Calculated band gap, density and volume per atom of crystals that contain arsenic

For 11 crystals that contain arsenic, I calculated the band gap, density and volume per atom with PBE+D3(BJ) in SIESTA. The results are in the table below.

| crystal | band gap (eV) | density (g/cm³) | volume per atom (Å³) |
|---|---|---|---|
| Al6AsP5 (P-4m2) | 1.380 | 2.6 | 20.856 |
| Al3AsP2 (Imm2) | 1.435 | 2.8 | 21.267 |
| K5Sr2As3 (I4/mmm) | 0.364 | 2.8 | 34.884 |
| Na6BiAs (P-6m2) | 0.000 | 3.3 | 26.885 |
| Al4As3P (Pm) | 1.686 | 3.4 | 22.488 |
| GaAlAs2 (Pmn2_1) | 1.194 | 4.4 | 23.266 |
| AlInAs2 (P-4m2) | 0.799 | 4.7 | 25.709 |
| AlInSbAs (R3m) | 0.158 | 4.8 | 29.115 |
| LaAsO4 (I4_1/amd) | 3.548 | 5.0 | 15.317 |
| AlIn7As8 (P-42m) | 0.000 | 5.3 | 28.192 |
| CaCd2As2 (P-3m1) | 0.409 | 5.8 | 23.658 |

The density is highest for CaCd2As2 and lowest for Al6AsP5, at 5.8 g/cm³ and 2.6 g/cm³. Across these crystals, the density and the band gap vary without any clear relation to each other. Of the crystals in the table, 3 contain phosphorus. Their mean density is 2.9 g/cm³, while that of the others is 4.5 g/cm³.